We calculated the Young's modulus and density of 7 crystals with the zinc-blende structure with PBE+U as implemented in VASP, and the table that follows reports the values obtained.

```
crystal  Young's modulus (GPa)  density (g/cm³)
MgSe                        44            3.188
CuCl                        33            4.050
CuBr                        32            4.985
ZnSe                        71            5.175
CdSe                        41            5.329
CuI                         33            5.484
HgSe                        37            7.529
```

The density spans a range from 3.188 g/cm³ for MgSe up to 7.529 g/cm³ for HgSe. The values of Young's modulus give no useful indication of the density within this set of crystals. When one element is exchanged for the next one down its group, as in ZnSe 5.175 g/cm³, CdSe 5.329 g/cm³, HgSe 7.529 g/cm³, the density increases at each step.